### Crystals that contain thallium compared by formation energy, mean nearest-neighbour distance and minimum direct gap

In this section we look at 9 crystals that contain thallium, whose formation energy, mean nearest-neighbour distance and minimum direct gap were calculated with PBEsol in SIESTA 5.4.2 and are given in the table below.

| crystal | formation energy (eV/atom) | mean nearest-neighbour distance (Å) | minimum direct gap (eV) |
|---|---|---|---|
| NaTlGeF6 (F-43m) | −2.455 | 2.02 | 4.935 |
| Na3TlF6 (Fm-3m) | −2.351 | 2.34 | 3.448 |
| Rb2ScTlCl6 (Fm-3m) | −2.043 | 2.79 | 3.226 |
| Rb2TlSbCl6 (Fm-3m) | −1.493 | 2.94 | 1.138 |
| Tl2SnCl6 (Fm-3m) | −1.175 | 2.69 | 1.905 |
| TlBr (rock salt) | −1.015 | 3.29 | 1.953 |
| TlPbBr3 (cubic perovskite) | −0.945 | 3.16 | 1.403 |
| Tl3AsO3 (R3m) | −0.801 | 2.18 | 1.798 |
| Tl3Cu5O4 (Cm) | −0.375 | 1.98 | 0.488 |

The formation energy ranges from −2.455 eV/atom for NaTlGeF6 up to −0.375 eV/atom for Tl3Cu5O4. We can see a general tendency here: where the minimum direct gap is larger, the formation energy is mostly lower. TlBr is one case that doesn't fit. Its minimum direct gap of 1.953 eV is larger than the 1.138 eV of Rb2TlSbCl6. Its formation energy of −1.015 eV/atom is higher than the −1.493 eV/atom of Rb2TlSbCl6.

These calculations do not show whether each crystal here can be made, and a few of them exist only on paper.